### Calculated elastic constant C13, shear modulus and maximum zone-centre phonon frequency without LO shift for crystals that contain silicon

Here are the elastic constant C13, shear modulus and maximum zone-centre phonon frequency without LO shift for 16 crystals that contain silicon. All values were calculated with GFN1-xTB, using tblite 0.8.0.

```
crystal    structure  C13 (GPa)  shear modulus (GPa)  max. phonon at Γ, no LO shift (cm⁻¹)
Si4SnC5          I-4     139.43               120.29                                   784
Si4SnC5        I-4m2     134.32               119.69                                   791
Co3PdSi4          R3     126.09                54.81                                   381
SiC            P-6m2      88.93               121.49                                   835
TaSi4C5          R3m      88.85                96.51                                   808
Si5SnC6         P31m      81.08               118.08                                   805
Si5SnC6           R3      80.24               119.11                                   785
Si9Sn            I-4      65.10                43.44                                   459
Si9Sn          I-4m2      62.39                40.18                                   457
Si14GeSn       P-42m      62.15                42.36                                   462
Si5Sn3         P-4m2      59.13                28.01                                   434
SiGeSn2        P-4m2      55.31                15.83                                   339
Si3Sn13         P3m1      47.54                18.56                                   343
SiGeSn3          R3m      43.47                18.72                                   375
SiSn          P6_3mc      43.11                20.23                                   362
Si2Ge5Sn3        R3m      41.15                24.81                                   380
```

As a rule, a higher shear modulus goes with a higher elastic constant C13 in this table, with some exceptions. Si2Ge5Sn3 and SiGeSn2 go against this. The shear modulus of Si2Ge5Sn3 is higher (24.81 GPa against 15.83 GPa), but its elastic constant C13 is lower than that of SiGeSn2 (41.15 GPa against 55.31 GPa). Of Si5SnC6 (R3) and Co3PdSi4, Si5SnC6 (R3) has the higher shear modulus, 119.11 GPa to 54.81 GPa, and still its elastic constant C13 (80.24 GPa) is lower than that of Co3PdSi4 (126.09 GPa). So this pair breaks the tendency too. The shear modulus is almost the same for Si4SnC5 (I-4) and SiC, 120.29 GPa and 121.49 GPa, while the elastic constant C13 differs clearly, 139.43 GPa against 88.93 GPa. The 6 crystals that contain carbon have a mean elastic constant C13 of 102.14 GPa, the others one of 60.54 GPa. Si4SnC5 (I-4) has the highest elastic constant C13 in the table, 139.43 GPa, and Si2Ge5Sn3 the lowest, 41.15 GPa.